We compute the maximum atomic spin moment, change in volume per atom and distance to the site's neighbours of 9 point defects in crystals that contain chromium with PBE, using VASP, and collect the results in the table.

```
crystal,crystal structure,defect,max. spin moment of an atom (μB),change in volume (%),mean distance to neighbours (Å)
MnCrTl2Cl6,P4/mmm,16.7% O,4.298,-9.62,2.1843
Sr3CrN3,P6_3/m,"In-doped, cell of 28 atoms",0.059,1.74,2.1755
ZnCr2S4,spinel,"Mg-doped, cell of 28 atoms",2.905,1.23,2.4228
TiCrN2,P4/mmm,"O-doped, cell of 32 atoms",2.498,0.38,2.1885
CrSb2,I4/mcm,"Ge-doped, cell of 24 atoms",2.167,-1.90,2.8097
TaCrO4,Cmmm,"Hf-doped, cell of 24 atoms",2.643,0.19,2.0752
Cr5Te8,P-3m1,20% V,2.983,-0.95,2.8130
CrFeTe2,P3m1,11.1% In,3.575,4.63,2.9152
LaCrGe3,P6_3/mmc,25% Mn,1.515,-0.71,2.4863
```

Across the table, the change in volume per atom gives no clear guide to the maximum atomic spin moment. At 4.63 %, the change in volume per atom of CrFeTe2 with 11.1% In exceeds that of every other crystal here, and at -9.62 %, the change in volume per atom of MnCrTl2Cl6 with 16.7% O falls below all the rest.